Calculations with optB86b-vdW in VASP 6.6.1 provided the mean nearest-neighbour distances for the 15 crystals with the Heusler structure in the following table. The mean atomic mass is not a result of the calculations but follows directly from the formula.

| crystal | mean atomic mass (u) | mean nearest-neighbour distance (Å) |
|---|---|---|
| MnNi2Si | 50.10 | 2.449 |
| VNi2Si | 49.10 | 2.458 |
| Ni2ReSi | 82.92 | 2.501 |
| Cr2GaCo | 58.16 | 2.522 |
| TaAlFe2 | 79.91 | 2.545 |
| NbAlFe2 | 57.89 | 2.552 |
| Al2RhOs | 86.78 | 2.596 |
| LiAl2Rh | 40.95 | 2.605 |
| MnGaPd2 | 84.38 | 2.658 |
| Cr2TlCo | 91.83 | 2.693 |
| LiCd2Pt | 106.71 | 2.817 |
| LiIn2Pt | 107.92 | 2.848 |
| Ca2AuSb | 99.72 | 3.223 |
| Sr2AuSb | 123.49 | 3.387 |
| Ba2AuSb | 148.35 | 3.537 |

The mean nearest-neighbour distance ranges from 2.449 Å for MnNi2Si to 3.537 Å for Ba2AuSb. Where the mean atomic mass is higher, the mean nearest-neighbour distance is in most cases larger too. This does not hold for Ni2ReSi and LiAl2Rh. The mean atomic mass of Ni2ReSi is higher (82.92 u against 40.95 u), while its mean nearest-neighbour distance is smaller (2.501 Å against 2.605 Å).